# Minimum direct gaps of crystals that contain nitrogen

In this section I turn to 6 crystals that contain nitrogen. Their minimum direct gaps, as listed below, come from calculations with HSE12s that I carried out in VASP 6.6.1. The crystal structures used here had previously been relaxed with r2SCAN+rVV10. The column of mean atomic masses stands apart from the others: its values follow from the composition alone.

```
crystal	mean atomic mass (u)	minimum direct gap (eV)
Ga2PN (Amm2)	46.11	0.92
Al2PN (Amm2)	24.74	1.08
B2PN (Amm2)	16.65	1.88
GaBN2 (P-6m2)	27.14	3.24
AlBN2 (P-6m2)	16.45	3.90
BN (P6_3/mmc)	12.41	6.18
```

The minimum direct gap ranges from 0.92 eV for Ga2PN to 6.18 eV for BN. A larger minimum direct gap goes, in most cases, with a lower mean atomic mass. A counterexample: GaBN2 (minimum direct gap 3.24 eV, mean atomic mass 27.14 u) and Al2PN (minimum direct gap 1.08 eV, mean atomic mass 24.74 u). The minimum direct gap of GaBN2 is larger, yet its mean atomic mass is higher.